The table lists lattice parameter a and density of states near the Fermi level for 6 crystals of the CsCl type that contain bismuth, all calculated with PBEsol in VASP.

```
crystal  a (Å)  DOS within 0.2 eV of the Fermi level (states/eV per atom)
LiBi      3.56                                                       0.34
PtBi      3.47                                                       0.42
GaBi      3.66                                                       0.56
PbBi      3.92                                                       0.58
InBi      3.82                                                       0.59
ThBi      3.89                                                       1.04
```

At the top of the range, ThBi reaches a density of states near the Fermi level of 1.04 states/eV per atom. At the bottom stands LiBi with 0.34 states/eV per atom. A tendency is clear: where the density of states near the Fermi level is higher, the lattice parameter a is mostly larger too. PtBi runs against this: its density of states near the Fermi level is higher than that of LiBi (0.42 states/eV per atom against 0.34 states/eV per atom), yet its lattice parameter a, 3.47 Å, is smaller than the 3.56 Å of LiBi.